## Calculated mean nearest-neighbour distance, electron affinity and minimum direct gap of single layers

Below are 16 single layers with their mean nearest-neighbour distance, electron affinity and minimum direct gap, each calculated with PBE using GPAW.

```
crystal,mean nearest-neighbour distance (Å),electron affinity (eV),minimum direct gap (eV)
BP,1.86,4.2,0.90
TiO2,1.98,5.6,2.89
ZnS,2.25,3.5,2.54
CdF2,2.28,4.9,3.83
AlCl3,2.35,2.5,5.49
Zr3TiS8,2.50,5.6,0.72
ZrSn2SeS5,2.55,5.8,1.01
Mg2SnTeSe6,2.61,4.6,1.05
GaGeBiSe4,2.64,4.8,0.62
P2Te2S,2.66,3.8,0.80
ZnCdBr4,2.69,3.9,3.29
Pb2SeS,2.76,3.1,1.44
Sn4Te3Se,2.86,3.4,0.76
Bi5SbSe9,2.88,5.1,0.96
Bi2TeSeS,2.91,4.9,1.24
SnPbBr4,3.04,4.3,2.65
```

SnPbBr4 shows the largest mean nearest-neighbour distance in the table, at 3.04 Å, while BP shows the smallest mean nearest-neighbour distance, at 1.86 Å. Knowing the mean nearest-neighbour distance of a crystal here says little about its minimum direct gap. P2Te2S and ZnCdBr4 have nearly the same mean nearest-neighbour distance (2.66 Å and 2.69 Å) but clearly different minimum direct gaps (0.80 eV and 3.29 eV).